The mean nearest-neighbour distance, electron affinity, ionisation energy and energy above the bulk of 16 single layers in this table come from r2SCAN+D3(BJ) calculations in the unnamed code.

```
crystal   mean nearest-neighbour distance (Å)  electron affinity (eV)  ionisation energy (eV)  energy above the bulk (J/m²)
VMoO5                                    1.71                   5.506                   6.291                          0.69
WMoO4                                    2.02                   5.490                   6.738                          0.42
ZrS3                                     2.34                   4.792                   6.296                          0.37
Ge3As2P                                  2.39                   3.759                   5.657                          0.34
NbReMoS6                                 2.40                   4.606                   5.825                          0.44
NaNbCl6                                  2.41                   5.376                   7.996                          0.22
IrBr3                                    2.49                   3.904                   6.046                          0.24
SbSe2                                    2.50                   3.887                   5.246                          0.38
SiTe2                                    2.51                   3.633                   5.339                          0.26
BiSe2                                    2.58                   4.126                   5.612                          0.44
ZrHfTeS3                                 2.60                   5.065                   5.233                          0.30
ZrSeS                                    2.61                   5.283                   6.204                          0.33
HfSe2                                    2.67                   4.913                   5.899                          0.31
Hf2Te3S                                  2.70                   4.751                   4.816                          0.27
Sb4Se3S3                                 2.72                   4.907                   5.638                          0.29
Sb2Te3                                   3.02                   4.131                   5.078                          0.33
```

Crystals with a larger mean nearest-neighbour distance mostly have a lower ionisation energy. HfSe2 does not fit this trend. Its mean nearest-neighbour distance is larger than that of SbSe2 (2.67 Å against 2.50 Å), yet its ionisation energy is higher (5.899 eV against 5.246 eV). ZrSeS and Ge3As2P likewise go against the tendency. The mean nearest-neighbour distance of ZrSeS is larger (2.61 Å against 2.39 Å), and still its ionisation energy is higher (6.204 eV against 5.657 eV).